Results for nickel-doped crystals: substitution energy, density of states near the Fermi level and distance to the site's neighbours

The table lists the substitution energy, density of states near the Fermi level and distance to the site's neighbours of 10 nickel-doped crystals, calculated with PBEsol in the unnamed plane-wave code.

| crystal | crystal structure | defect | substitution energy (eV) | DOS within 0.4 eV of the Fermi level (states/eV per atom) | mean distance to neighbours (Å) |
|---|---|---|---|---|---|
| Cu3AsS4 | Pmn2_1 | Ni-doped, cell of 32 atoms | 0.059 | 0.3 | 2.163 |
| AlCuPt2 | P4/mmm | Ni-doped, cell of 32 atoms | 0.091 | 0.3 | 2.672 |
| Ru2B3 | P6_3/mmc | Ni-doped, cell of 40 atoms | 1.391 | 0.2 | 2.122 |
| ThAl2 | cubic Laves | Ni-doped, cell of 24 atoms | -0.032 | 0.9 | 2.703 |
| PaIr3 | P4/mmm | Ni-doped, +2.4% biaxial strain in the (001) plane, cell of 32 atoms | 0.561 | 0.6 | 2.862 |
| TiCoMo | Ima2 | Ni-doped, cell of 24 atoms | -0.007 | 1.1 | 2.498 |
| LiCdPt6 | P4/mmm | Ni-doped, cell of 32 atoms | 0.539 | 0.8 | 2.727 |
| PdSe2 | Pa-3 | Ni-doped, cell of 24 atoms | 0.026 | 0.6 | 2.440 |
| TiCo2 | cubic Laves | Ni-doped, cell of 24 atoms | 0.001 | 1.4 | 2.329 |
| ScAl | CsCl type | Ni-doped, cell of 32 atoms | 0.474 | 0.5 | 2.629 |

The highest substitution energy belongs to Ni-doped Ru2B3 and the lowest substitution energy to Ni-doped ThAl2. Crystals with a higher density of states near the Fermi level tend to have a lower substitution energy. Ni-doped PaIr3 and Ni-doped Cu3AsS4 do not follow this: Ni-doped PaIr3 has the higher density of states near the Fermi level (0.6 states/eV per atom against 0.3 states/eV per atom), but its substitution energy is higher (0.561 eV against 0.059 eV). Ni-doped LiCdPt6 versus Ni-doped AlCuPt2 is a further counterexample: the density of states near the Fermi level is higher for Ni-doped LiCdPt6 (0.8 states/eV per atom against 0.3 states/eV per atom), whereas the substitution energy is higher for Ni-doped LiCdPt6 (0.539 eV against 0.091 eV). Defect energies are for neutral defects, with atoms exchanged against the pure elements.